### Table of defect formation energy, gap between filled and empty levels and maximum shift of a host atom: point defects in crystals that contain sodium

Calculated with PBEsol in Quantum ESPRESSO, the defect formation energy, gap between filled and empty levels and maximum shift of a host atom of 10 point defects in crystals that contain sodium are collected in the table below.

| crystal | crystal structure | defect | defect formation energy (eV) | gap between filled and empty levels (eV) | max. shift of a host atom (Å) |
|---|---|---|---|---|---|
| NaAgBrCl | R3m | Br-on-Ag antisite, cell of 28 atoms | 0.89 | 1.39 | 0.582 |
| Na3Cr3GeO8 | P2/m | H interstitial, cell of 31 atoms | 1.44 | 0.64 | 0.520 |
| Na3ClO | Pm-3m | Na vacancy, cell of 34 atoms | 2.69 | 0.00 | 0.433 |
| Na3SbO3 | I-43m | Li interstitial, cell of 29 atoms | 0.83 | 0.10 | 0.372 |
| Na2Mn2SbAs | P4mm | Sb vacancy, cell of 23 atoms | 2.81 | 0.00 | 0.259 |
| NaFeO2 | C2/m | Na vacancy, cell of 31 atoms | 1.65 | 0.00 | 0.219 |
| NaBH4 | P4_2/nmc | H vacancy, cell of 23 atoms | 2.04 | 1.26 | 0.155 |
| Na6S2ClO8F | Fm-3m | Cl-on-S antisite, cell of 36 atoms | 9.48 | 0.51 | 0.126 |
| Na2Cd3S4 | P-43m | Na vacancy (site 2 of 2), cell of 35 atoms | 3.60 | 0.00 | 0.118 |
| Na4LiF5 | R-3m | F vacancy (site 2 of 3), cell of 29 atoms | 6.50 | 0.00 | 0.085 |

Where the maximum shift of a host atom is larger, the defect formation energy is usually lower. Compare the H interstitial in Na3Cr3GeO8 with the Li interstitial in Na3SbO3: the maximum shift of a host atom is 0.520 Å against 0.372 Å, while the defect formation energy is 1.44 eV against 0.83 eV, so the H interstitial in Na3Cr3GeO8 has the higher defect formation energy despite the larger maximum shift of a host atom. The largest maximum shift of a host atom in the table belongs to the Br-on-Ag antisite in NaAgBrCl, at 0.582 Å, and the smallest to the F vacancy in Na4LiF5, at 0.085 Å.

The defects are neutral. Their energies refer to atoms exchanged with the pure elements.